Crystals that contain fluorine: volume per atom and elastic constant C12

Calculations with PBEsol+D3(BJ) in SIESTA 5.4.2 provided the volume per atom and elastic constant C12 for the 6 crystals that contain fluorine in the following table.

| crystal | structure | volume per atom (Å³) | C12 (GPa) |
|---|---|---|---|
| HgF2 | fluorite | 13.529 | 97.65 |
| CaF2 | fluorite | 12.961 | 56.61 |
| SrF2 | fluorite | 15.473 | 55.88 |
| RbLaF4 | R-3m | 18.234 | 44.20 |
| NaCdF3 | cubic perovskite | 16.350 | 30.56 |
| MgF2 | fluorite | 9.938 | 21.27 |

The volume per atom and the elastic constant C12 show no clear relation in this table. Of all entries, HgF2 has the highest elastic constant C12 (97.65 GPa) and MgF2 the lowest (21.27 GPa).